Computed Fermi velocity, electron–phonon coupling constant, Drude plasma energy and c-axis phonon-limited resistivity at 300 K for crystals of space group P3m1

The following table holds Fermi velocity, electron–phonon coupling constant, Drude plasma energy and c-axis phonon-limited resistivity at 300 K of 9 crystals of space group P3m1, as computed with r2SCAN in the unnamed code.

```
crystal  mean Fermi velocity (×10⁵ m/s)  electron–phonon coupling λ  Drude plasma energy (eV)  c-axis phonon-limited resistivity at 300 K (μΩ cm)
WMoB                              6.107                       0.352                       5.6                                                 8.8
ZrNbCN                            4.881                       0.281                       3.3                                                16.5
AlNiRh                            4.842                       0.220                       5.5                                                17.4
NiTeSe                            5.183                       0.380                       4.3                                                26.0
TaNbSi                            5.310                       0.439                       4.7                                                29.1
PdTeSe                            5.815                       0.485                       4.7                                                29.9
ZrNbSi                            4.702                       0.403                       4.4                                                44.1
PtTeSe                            4.513                       0.314                       2.5                                                50.3
TiNbB                             2.826                       0.378                       3.4                                                94.0
```

The c-axis phonon-limited resistivity at 300 K is highest for TiNbB (94.0 μΩ cm) and lowest for WMoB (8.8 μΩ cm). We see a general tendency for a higher c-axis phonon-limited resistivity at 300 K to go with a lower Fermi velocity. PdTeSe and ZrNbCN do not fit the tendency. With the higher c-axis phonon-limited resistivity at 300 K (29.9 μΩ cm against 16.5 μΩ cm), PdTeSe still has the higher Fermi velocity (5.815 ×10⁵ m/s against 4.881 ×10⁵ m/s).